For 10 crystals that contain hafnium, the transverse speed of sound and mean nearest-neighbour distance were calculated with SevenNet-l3i5 using SevenNet 0.13.0, and the results are given below.

```
crystal,structure,transverse speed of sound (km/s),mean nearest-neighbour distance (Å)
Hf4Si2GeSnO16,P-4m2,3.2,1.81
Hf2SiGeO8,Pmmm,3.9,1.91
ZrHfTiNbO8,P2,2.4,2.02
ZrHf4O10,C2/m,3.3,2.19
Hf4VCN4,R3m,3.0,2.22
Hf7NbN8,C2/m,2.9,2.23
SrHf2CdO6,Fm-3m,3.3,2.23
HfNbAlC,P3m1,2.9,2.40
Hf5MnAs4,C2/m,2.0,2.65
SrHfI2,P-3m1,1.9,3.14
```

In this table, the transverse speed of sound tends to fall as the mean nearest-neighbour distance rises. Against this tendency, SrHf2CdO6 combines a larger mean nearest-neighbour distance than ZrHfTiNbO8 (2.23 Å against 2.02 Å) with a transverse speed of sound that is higher (3.3 km/s against 2.4 km/s). The highest transverse speed of sound in the table belongs to Hf2SiGeO8 (3.9 km/s), the lowest to SrHfI2 (1.9 km/s).